# Table of density of states near the Fermi level, shear modulus and Poisson's ratio: crystals that contain tungsten

This table holds density of states near the Fermi level, shear modulus and Poisson's ratio of 7 crystals that contain tungsten. Each value is an r2SCAN result from VASP.

```
crystal         structure  DOS within 0.2 eV of the Fermi level (states/eV per atom)  shear modulus (GPa)  Poisson's ratio
WSiGe                I4mm                                                       0.10               182.58            0.165
SrWO3    cubic perovskite                                                       0.33                83.62            0.326
WN              NiAs type                                                       0.39               251.09            0.251
PtW                  Pmma                                                       0.57               158.70            0.288
WS3             ReO3 type                                                       0.61                45.07            0.308
MgW2          cubic Laves                                                       0.95                67.54            0.328
Rb2WI6              Fm-3m                                                       1.14                 5.81            0.302
```

Rb2WI6 has the highest density of states near the Fermi level in the table, 1.14 states/eV per atom. WSiGe has the lowest, 0.10 states/eV per atom. Sorting by shear modulus brings out an inverse trend. A higher shear modulus generally means a lower density of states near the Fermi level. The tendency does not always hold. For WN, the shear modulus is higher than for WSiGe (251.09 GPa against 182.58 GPa), and still its density of states near the Fermi level is higher (0.39 states/eV per atom against 0.10 states/eV per atom).